### Status of the distance to the site's neighbours and change in volume per atom calculations for point defects in crystals that contain manganese

Below are the distance to the site's neighbours and change in volume per atom for 9 point defects in crystals that contain manganese. I obtained every value from MACE-MPA-0 calculations run in MACE 0.3.16.

```
crystal   crystal structure                                            defect  mean distance to neighbours (Å)  change in volume (%)
Mn2SiS4                Pnma                        Au-doped, cell of 28 atoms                           2.7558                 1.152
Mn2ZnSe4           I4_1/amd                        Cu-doped, cell of 28 atoms                           2.4250                -1.735
SmMn2Si2             I4/mmm     10% Mo, −3% biaxial strain in the (001) plane                           2.4591                 1.263
Mn2AlB2                Cmmm                                            25% Mo                           2.2452                 6.839
Mn3BiO8                R-3m                         C-doped, cell of 24 atoms                           1.9605                 2.396
MnCo2Ge             Heusler                                           12.5% V                           2.4543                -0.005
MnS                    R-3m                         P-doped, cell of 28 atoms                           2.4833                -1.136
MnNiGe             P6_3/mmc  16.7% Al, −2% biaxial strain in the (0001) plane                           2.3258                -1.165
TaMnFe4              P6_3mc                                            25% Hf                           2.8385                 1.440
```

The distance to the site's neighbours ranges from 1.9605 Å for C-doped Mn3BiO8 to 2.8385 Å for TaMnFe4 with 25% Hf. In this table, the change in volume per atom and the distance to the site's neighbours show no clear connection.